# Notes on crystals that contain rubidium: volume per atom, electronic permittivity and static permittivity

Below are 9 crystals that contain rubidium. For each, the volume per atom, electronic permittivity and static permittivity were calculated with r2SCAN+D4, using the unnamed plane-wave code.

| crystal | structure | volume per atom (Å³) | electronic relative permittivity | static relative permittivity |
|---|---|---|---|---|
| RbPF6 | R-3 | 13.877 | 1.906 | 4.3 |
| RbAsF6 | R-3 | 14.718 | 1.990 | 4.4 |
| RbCl | rock salt | 35.773 | 2.255 | 4.7 |
| RbMgF3 | cubic perovskite | 13.307 | 2.149 | 5.7 |
| RbBrO3 | R3m | 17.630 | 2.783 | 5.8 |
| Rb2IBrO6 | R3m | 18.124 | 3.027 | 6.5 |
| RbZnF3 | cubic perovskite | 13.768 | 2.400 | 7.3 |
| Rb4Br3Cl | Im-3m | 33.610 | 2.702 | 7.4 |
| RbCdF3 | cubic perovskite | 17.107 | 2.305 | 11.6 |

Of all entries, RbCdF3 has the highest static permittivity (11.6). At the other end stands RbPF6, with 4.3. Crystals with a higher static permittivity tend to have a higher electronic permittivity as well. The rule is not strict. Compare RbCdF3 and RbBrO3. The static permittivity of RbCdF3 is higher, at 11.6 against 5.8. Yet its electronic permittivity is lower: 2.305 against 2.783.